### Minimum direct gap and electron affinity of films with (100) faces

Each row is one of 6 films with (100) faces. The columns give the minimum direct gap and electron affinity. These are calculated values (HSE06@PBE, GPAW). We did not relax the structures with the same method. The relaxation was done before, with PBEsol.

```json
[
  {"crystal": "Al4GaP5(100)", "crystal structure": "I-4", "film": "4.3 Å", "minimum direct gap (eV)": 1.28, "electron affinity (eV)": 4.92},
  {"crystal": "In2O3(100)", "crystal structure": "Pbcn", "film": "15.9 Å", "minimum direct gap (eV)": 2.24, "electron affinity (eV)": 4.67},
  {"crystal": "AlGa2As3(100)", "crystal structure": "Imm2", "film": "6.0 Å", "minimum direct gap (eV)": 1.37, "electron affinity (eV)": 4.67},
  {"crystal": "YAgTe2(100)", "crystal structure": "P-42_1m", "film": "3.5 Å", "minimum direct gap (eV)": 1.96, "electron affinity (eV)": 3.64},
  {"crystal": "Si2CN4(100)", "crystal structure": "Aea2", "film": "8.3 Å", "minimum direct gap (eV)": 5.13, "electron affinity (eV)": 2.35},
  {"crystal": "ZrSiO4(100)", "crystal structure": "I-4m2", "film": "5.6 Å", "minimum direct gap (eV)": 5.26, "electron affinity (eV)": 2.08}
]
```

Crystals with a larger minimum direct gap tend to have a smaller electron affinity. Take In2O3(100) and YAgTe2(100). The minimum direct gap of In2O3(100) is larger (2.24 eV vs. 1.96 eV), but its electron affinity is larger (4.67 eV vs. 3.64 eV). This goes against the trend. Al4GaP5(100) has the largest electron affinity in the table, with 4.92 eV. ZrSiO4(100) has the smallest electron affinity, with 2.08 eV.